Point defects in crystals that contain ruthenium, with computed density of states near the Fermi level and substitution energy

For 7 point defects in crystals that contain ruthenium, the density of states near the Fermi level and substitution energy were calculated with r2SCAN, using the unnamed code, and the results are collected in the following table.

| crystal | crystal structure | defect | DOS within 0.4 eV of the Fermi level (states/eV per atom) | substitution energy (eV) |
|---|---|---|---|---|
| IrRu | Cm | Mo-doped, cell of 30 atoms | 0.9 | -1.0 |
| RuO2 | P4_2/mnm | H-doped, cell of 24 atoms | 0.6 | 2.6 |
| Ru | hcp | Be-doped, cell of 36 atoms | 0.8 | 0.6 |
| Ba2TiRuO6 | P4/mmm | Cs-doped, cell of 30 atoms | 0.2 | 4.8 |
| AlRu | CsCl type | Co-doped, cell of 32 atoms | 0.7 | 0.4 |
| RuB2 | Pmmn | Al-doped, cell of 24 atoms | 0.2 | 1.9 |
| SrCaRu2O6 | Amm2 | H-doped, cell of 30 atoms | 0.6 | 3.0 |

At one end of the range lies Cs-doped Ba2TiRuO6, whose substitution energy of 4.8 eV is the highest in the table. At the other end lies Mo-doped IrRu, with -1.0 eV. Crystals with a higher substitution energy are generally found to have a lower density of states near the Fermi level, although the trend is not followed in every case. Exceptions do occur. For H-doped SrCaRu2O6, a substitution energy of 3.0 eV is found together with a density of states near the Fermi level of 0.6 states/eV per atom, and for Al-doped RuB2, a substitution energy of 1.9 eV together with a density of states near the Fermi level of 0.2 states/eV per atom. Thus H-doped SrCaRu2O6 has the higher substitution energy, but its density of states near the Fermi level is higher. The defects considered carry no charge, and the atoms added or removed are exchanged with the pure elements.